**Maximum atomic spin moment, degree of spin polarisation near the Fermi level and density of states near the Fermi level across a set of crystals of space group Fm-3m that contain iron**

Using VASP with AM05, I calculated the maximum atomic spin moment, degree of spin polarisation near the Fermi level and density of states near the Fermi level of 6 crystals of space group Fm-3m that contain iron, as listed below.

```
crystal	max. spin moment of an atom (μB)	degree of spin polarisation (%)	DOS within 0.2 eV of the Fermi level (states/eV per atom)
AlFe3	2.33	41.4	0.85
Fe3Si	2.46	2.9	0.81
GaFe3	2.38	44.0	0.80
Sr2FeRuO6	3.15	38.2	0.54
Sr2FeBiO6	2.46	89.0	0.33
Sr2TiFeO6	1.64	98.3	0.32
```

Crystals with a higher degree of spin polarisation near the Fermi level mostly had a lower density of states near the Fermi level. One exception was AlFe3: its degree of spin polarisation near the Fermi level was higher than that of Fe3Si (41.4 % against 2.9 %), yet its density of states near the Fermi level was higher (0.85 states/eV per atom against 0.81 states/eV per atom). Sr2TiFeO6 had the highest degree of spin polarisation near the Fermi level in the table (98.3 %), and Fe3Si had the lowest degree of spin polarisation near the Fermi level (2.9 %).